The following table gives calculated Debye temperature, elastic constant C33 and bulk modulus for 9 crystals that contain lithium. The calculations used MACE-MPA-0 as implemented in MACE.

| crystal | structure | elastic Debye temperature (K) | C33 (GPa) | bulk modulus (GPa) |
|---|---|---|---|---|
| SrLiSn | P6_3/mmc | 230 | 39.9 | 23.2 |
| Li6ZnCd | R-3m | 245 | 48.1 | 18.2 |
| Li6I3N | P-3m1 | 266 | 59.5 | 27.0 |
| KLiBi2O6 | R3 | 326 | 106.2 | 62.8 |
| Li4AlAgAu2 | R-3m | 195 | 112.5 | 52.9 |
| Li4ZnRh2Pb | R3m | 250 | 131.3 | 66.0 |
| NaLiNi4O6 | P-3m1 | 537 | 208.1 | 135.5 |
| Li2TaNbO6 | R-3 | 602 | 250.2 | 141.3 |
| Li2BiSbO6 | P4/m | 450 | 311.2 | 123.8 |

On the whole, the bulk modulus increases with the Debye temperature, though the trend admits exceptions. Take Li6ZnCd and Li4AlAgAu2. The Debye temperature of Li6ZnCd is higher, 245 K against 195 K, but its bulk modulus, 18.2 GPa, is lower than that of Li4AlAgAu2, 52.9 GPa. Of all entries, the highest Debye temperature belongs to Li2TaNbO6 (602 K) and the lowest Debye temperature to Li4AlAgAu2 (195 K). The 4 crystals that contain oxygen have a mean Debye temperature of 479 K. For the others, the mean is 237 K.